For 14 crystals that contain copper, the table reports the densities of states near the Fermi level. These are calculated values: VASP 6.6.1 was used with mBEEF throughout. The geometries were not relaxed with the method used for the values here, but with r2SCAN. Please keep in mind that the mean atomic mass follows from the formula alone and did not come out of the calculations.

| crystal | DOS within 0.2 eV of the Fermi level (states/eV per atom) | mean atomic mass (u) |
|---|---|---|
| Ti2CuSb3 (P-4m2) | 0.73 | 87.4 |
| NiCu5Sn2 (Pmm2) | 0.33 | 76.7 |
| Cu3SbS4 (I-42m) | 0.16 | 55.1 |
| Al3CuRu2 (Cmmm) | 0.30 | 57.8 |
| AlGaCu2Se2O2 (C2) | 0.03 | 51.7 |
| Cu2GeSe3 (Imm2) | 0.12 | 72.8 |
| Al3Cu3Ag (R3m) | 0.29 | 54.2 |
| Cu2GeTe3 (Imm2) | 0.15 | 97.1 |
| LaCuPO (R-3m) | 0.46 | 62.4 |
| InCu5Sn2 (Pmm2) | 0.28 | 83.7 |
| SrCuO2 (Cmcm) | 0.38 | 45.8 |
| Cu3AsSe4 (I-42m) | 0.23 | 72.7 |
| Cu5AgSn2 (Pmm2) | 0.24 | 82.9 |
| Cu5AuSn2 (Pmm2) | 0.25 | 94.0 |

Knowing the mean atomic mass of a crystal in this set does not tell you much about its density of states near the Fermi level.